### Density, longitudinal speed of sound and transverse speed of sound in a set of crystals of space group P-6m2

This table gives calculated values of the density, longitudinal speed of sound and transverse speed of sound for 6 crystals of space group P-6m2, with every calculation done in the unnamed code at the LDA level.

```
crystal    density (g/cm³)  longitudinal speed of sound (km/s)  transverse speed of sound (km/s)
Al3Cd                 4.70                               4.875                               2.3
Y2Te2S                4.83                               3.992                               1.9
Y2Te2Se               5.05                               3.728                               1.7
Sc2CdSnO6             5.48                               5.928                               2.4
AlGaIn2O6             6.43                               7.109                               3.7
HfWN2                15.34                               6.404                               3.8
```

Crystals with a higher transverse speed of sound tend to have a higher density as well, although this is a general tendency and not a strict rule. When Al3Cd and Y2Te2Se are compared, the tendency is reversed: Al3Cd has the higher transverse speed of sound, 2.3 km/s against 1.7 km/s, yet its density is lower, 4.70 g/cm³ against 5.05 g/cm³. The density ranges from 4.70 g/cm³ for Al3Cd, which has the lowest density, up to 15.34 g/cm³ for HfWN2, which has the highest density.